## Calculated density and mean nearest-neighbour distance for crystals of three elements

Below are the density and mean nearest-neighbour distance of 19 crystals of three elements. The calculations used PBEsol as implemented in VASP 6.6.1. The column for mean atomic mass comes from the formula, not from the calculations.

```
crystal,density (g/cm³),mean atomic mass (u),mean nearest-neighbour distance (Å)
Ta3WN4 (Imm2),15.47,97.8,2.200
MgAlPt2 (P2_1),12.11,110.4,2.570
TlAuS2 (P6_3/mmc),9.41,116.4,2.655
RuSbAs (Pmn2_1),8.79,99.3,2.502
HgPb4Se5 (I4/mmm),8.62,142.4,2.913
CoMoSi (Amm2),8.46,61.0,2.397
Mn3CuN (Pm-3m),7.82,48.5,2.014
Al4Ni3Rh (P4/mmm),6.63,48.4,2.494
CoNiS2 (P-3m1),6.11,45.4,2.296
AlAuF4 (Cmmm),5.85,50.0,1.907
Ga3AlN4 (P-4m2),5.45,36.5,1.927
CaMo6S8 (R-3),5.42,58.2,2.422
HfSnO4 (Pmc2_1),5.35,60.2,1.977
Mg3HgF8 (P2/m),4.82,35.5,2.012
Mg5HgO6 (P-6m2),4.67,34.8,2.064
Sr3Al2Sn2 (Immm),4.26,79.2,2.973
Mg4CdTe5 (R3m),4.19,84.8,2.790
AlGa7P8 (P-4m2),3.93,47.7,2.356
Sc2H2C (I-4m2),2.06,20.8,2.019
```

- Compared pair by pair, the crystal whose mean atomic mass is higher usually has the larger mean nearest-neighbour distance too.
- AlAuF4 and Mg5HgO6 go against this tendency. AlAuF4 has the higher mean atomic mass (50.0 u against 34.8 u), yet its mean nearest-neighbour distance is smaller: 1.907 Å against 2.064 Å.
- Of all entries, Sr3Al2Sn2 has the largest mean nearest-neighbour distance (2.973 Å) and AlAuF4 the smallest mean nearest-neighbour distance (1.907 Å).
- Mn3CuN and Al4Ni3Rh have nearly the same mean atomic mass, 48.5 u and 48.4 u, but clearly different mean nearest-neighbour distances: 2.014 Å and 2.494 Å.